## Calculated effective electron mass, mean nearest-neighbour distance and band gap for crystals that contain bismuth

This report covers 12 crystals that contain bismuth. Their effective electron mass, mean nearest-neighbour distance and band gap were obtained from PBEsol calculations carried out with VASP 6.6.1.

```
crystal        structure  electron mass (mₑ)  mean nearest-neighbour distance (Å)  band gap (eV)
Ca2BiCl             P3m1                0.23                               2.8831          0.936
Ca12BiSb3P2O3       Fmm2                0.23                               2.5994          0.949
CsBiSe2             R-3m                0.17                               3.1059          0.992
NiSiBi2O6             R3                1.55                               1.9403          1.081
Al2Ga2Bi2S9         Pbam                0.20                               2.3339          1.182
ScBiO3              P3m1                0.33                               2.2117          1.342
SnPbBi2O6            R-3                0.69                               2.1743          1.591
Pb2Bi2O7           Fd-3m                2.42                               2.2230          1.791
KHf2BiO6           I-42m                0.45                               2.1716          2.349
TaBi2SbO8           P2/c                1.12                               1.9567          2.364
GaBiO3               R-3                0.96                               2.0066          2.904
Rb2KBiF6           Fm-3m                2.57                               2.4922          4.693
```

Rb2KBiF6 has the largest effective electron mass in the table, at 2.57 mₑ, and CsBiSe2 has the smallest effective electron mass, at 0.17 mₑ. The band gap and the effective electron mass broadly move together here. Where the band gap is larger, the effective electron mass is mostly larger too. An example that breaks the trend is KHf2BiO6, which has a larger band gap than NiSiBi2O6 (2.349 eV and 1.081 eV) but an effective electron mass that is smaller (0.45 mₑ and 1.55 mₑ). Likewise, GaBiO3 has a larger band gap than Pb2Bi2O7 (2.904 eV and 1.791 eV), whereas its effective electron mass, 0.96 mₑ, is smaller than the 2.42 mₑ of Pb2Bi2O7.

Keep in mind that PBEsol tends to give band gaps below the measured values.